## Fermi velocity, minimum optical phonon frequency and volume per atom of crystals that contain germanium

We calculate the Fermi velocity, minimum optical phonon frequency and volume per atom of 7 crystals that contain germanium with PBEsol, using the unnamed plane-wave code, and collect the results in the table below.

| crystal | mean Fermi velocity (×10⁵ m/s) | min. optical phonon at Γ (cm⁻¹) | volume per atom (Å³) |
|---|---|---|---|
| HfRu2Ge (P4/mmm) | 2.68 | 126 | 15.004 |
| La2SiGe (Amm2) | 3.07 | 106 | 25.350 |
| NbGe2Sn (Pmm2) | 3.53 | -86 | 23.942 |
| VIrRuGe (P4mm) | 3.82 | 59 | 13.559 |
| MoGeO2 (R-3m) | 6.22 | 76 | 11.681 |
| TiTaGe2 (Amm2) | 6.31 | 97 | 16.111 |
| PdSiGe (I-4m2) | 7.41 | 126 | 16.846 |

Across the table, the volume per atom does not follow the minimum optical phonon frequency in any clear way. Negative entries in the table denote imaginary phonon frequencies, which show that the structure is not stable in this form.